Using UPET 0.3.1 with PET-OMat-S, the density, mean nearest-neighbour distance and formation energy were calculated for 10 crystals that contain cadmium. The table below shows what came out. The mean atomic mass is not a result of the calculations. It follows directly from the chemical formula.

\begin{tabular}{lrrrr}
\hline
crystal & density (g/cm³) & mean nearest-neighbour distance (Å) & formation energy (eV/atom) & mean atomic mass (u) \\
\hline
Mg3Zn2BeCd2S8 (Cmm2) & 3.306 & 2.35 & -1.007 & 43.4 \\
Zn3Cd2S5 (R3m) & 4.291 & 2.41 & -0.721 & 58.1 \\
CdZnS2 (P-4m2) & 4.362 & 2.42 & -0.716 & 60.5 \\
MnCdS2 (R3m) & 3.988 & 2.46 & -0.595 & 57.9 \\
Cd6TeSe3S2 (P2) & 5.816 & 2.67 & -0.486 & 91.9 \\
Cd3Ni3S4 (Pm) & 5.242 & 2.31 & -0.325 & 64.2 \\
Mg2CdCu3P4 (P-42m) & 4.288 & 2.43 & -0.082 & 47.6 \\
CdSb (Pbca) & 6.433 & 2.85 & -0.037 & 117.1 \\
GaCd6Bi (R-3m) & 7.887 & 3.05 & 0.080 & 119.1 \\
AlCd (R-3m) & 5.794 & 2.95 & 0.116 & 69.7 \\
\hline
\end{tabular}

The crystal with the highest formation energy is AlCd (0.116 eV/atom), and the one with the lowest formation energy is Mg3Zn2BeCd2S8 (-1.007 eV/atom). As a rule, crystals with a higher formation energy also have a larger mean nearest-neighbour distance, though the rule does not hold in every case. We can see an exception when we compare Cd3Ni3S4 with CdZnS2. Cd3Ni3S4 has the higher formation energy (-0.325 eV/atom against -0.716 eV/atom), and yet its mean nearest-neighbour distance of 2.31 Å is smaller than the 2.42 Å of CdZnS2. Taking the mean formation energy over the 6 crystals that contain sulfur gives -0.642 eV/atom. For the remaining crystals, the mean is 0.019 eV/atom.